We calculated the density, maximum atomic spin moment and volume per atom of 8 crystals of four elements with PBE in VASP 6.6.1. The table gives the values.

| crystal | density (g/cm³) | max. spin moment of an atom (μB) | volume per atom (Å³) |
|---|---|---|---|
| Ti2FeNiO6 (R3) | 4.890 | 3.7 | 10.40 |
| GaFe2NiN (P4/mmm) | 7.704 | 1.9 | 10.95 |
| MgZn2CuO4 (Cm) | 4.791 | 0.6 | 12.24 |
| NaTi4BiO8 (R3m) | 5.335 | 0.5 | 12.26 |
| Sr3NbRu2O9 (Cmmm) | 6.078 | 1.0 | 12.78 |
| Sr2NbFeO6 (P4/mmm) | 5.452 | 3.3 | 12.79 |
| Ba2MnMoO6 (Fm-3m) | 6.187 | 4.3 | 14.00 |
| Co2Cu2SbAs (P4mm) | 8.389 | 0.2 | 14.57 |

Of the crystals in the table, Ba2MnMoO6 had the largest maximum atomic spin moment, at 4.3 μB, and Co2Cu2SbAs the smallest maximum atomic spin moment, at 0.2 μB. Within this set, knowing the volume per atom of a crystal said little about its maximum atomic spin moment.